We calculated elastic constant C44, elastic constant C13, volume per atom and maximum zone-centre phonon frequency without LO shift for 9 crystals that contain platinum. The method was SevenNet-0. The program was SevenNet. The results are listed below.

| crystal | C44 (GPa) | C13 (GPa) | volume per atom (Å³) | max. phonon at Γ, no LO shift (cm⁻¹) |
|---|---|---|---|---|
| CrPtAs (P-62m) | 6.48 | 117.54 | 16.724 | 228.9 |
| Hf2NiPtGe2 (R3m) | 29.50 | 118.91 | 18.154 | 201.8 |
| CoNi2Pt2Si4 (P3m1) | 4.48 | 129.75 | 14.083 | 414.1 |
| Ga2Pt8Te (P4/mmm) | 17.11 | 139.56 | 16.743 | 154.2 |
| Fe2NiPt (R-3m) | 31.54 | 142.58 | 12.997 | 312.2 |
| FeNi2Pt (R-3m) | 53.24 | 142.84 | 12.445 | 311.2 |
| Co2Cu4PtRu (P4mm) | 46.65 | 144.85 | 12.393 | 251.3 |
| Al3CoNiPt (P4mm) | 40.86 | 158.59 | 12.848 | 323.7 |
| PdPt (P4/mmm) | 69.96 | 163.05 | 15.561 | 133.2 |

The elastic constant C13 ranges from 117.54 GPa for CrPtAs to 163.05 GPa for PdPt. The elastic constants C13 mostly follow the elastic constants C44. A crystal with a higher elastic constant C44 usually has a higher elastic constant C13. FeNi2Pt and Al3CoNiPt run against this tendency. The elastic constant C44 of FeNi2Pt is higher, at 53.24 GPa against 40.86 GPa. Yet its elastic constant C13 is lower, at 142.84 GPa against 158.59 GPa.